For 7 oxygen vacancies, the table gives the maximum atomic spin moment, outward shift of the neighbours, maximum shift of a host atom and defect formation energy as calculated with r2SCAN in the unnamed code.

| crystal | crystal structure | defect | max. spin moment of an atom (μB) | mean outward shift of neighbours (Å) | max. shift of a host atom (Å) | defect formation energy (eV) |
|---|---|---|---|---|---|---|
| Tl2O | – | O vacancy, sheet, cell of 35 atoms | 0.00 | -0.01 | 0.05 | 2.56 |
| Ba3Zr2O7 | I4/mmm | O vacancy (site 2 of 3), cell of 23 atoms | 0.00 | 0.04 | 0.04 | 6.84 |
| CrPb2O5 | C2/m | O vacancy (site 3 of 4), cell of 31 atoms | 0.77 | -0.30 | 2.49 | 3.05 |
| Ba2RuPbO6 | I4/m | O vacancy (6-fold site), cell of 29 atoms | 1.79 | 0.01 | 0.43 | 2.04 |
| CaMn2Si4O12 | C2 | O vacancy (site 2 of 6), cell of 37 atoms | 3.27 | -0.22 | 0.30 | 6.09 |
| Ba2NbFeO6 | P4/mmm | O vacancy (next to 1 Fe and 1 Nb), cell of 29 atoms | 3.66 | 0.01 | 0.16 | 4.55 |
| Mn2O3 | Ia-3 | O vacancy, cell of 39 atoms | 3.75 | -0.03 | 0.23 | 3.65 |

- As a tendency, a smaller outward shift of the neighbours is found together with a larger maximum shift of a host atom.
- Compared with the O vacancy in Mn2O3, the O vacancy in Ba2RuPbO6 has the larger maximum shift of a host atom (0.43 Å against 0.23 Å), yet its outward shift of the neighbours is larger, at 0.01 Å against -0.03 Å.
- The outward shift of the neighbours ranges from -0.30 Å for the O vacancy in CrPb2O5 to 0.04 Å for the O vacancy in Ba3Zr2O7.
- Crystals that contain barium (3 in the table) average 0.02 Å in outward shift of the neighbours, the others -0.14 Å.

Defect energies are for neutral defects, with atoms exchanged with the pure elements.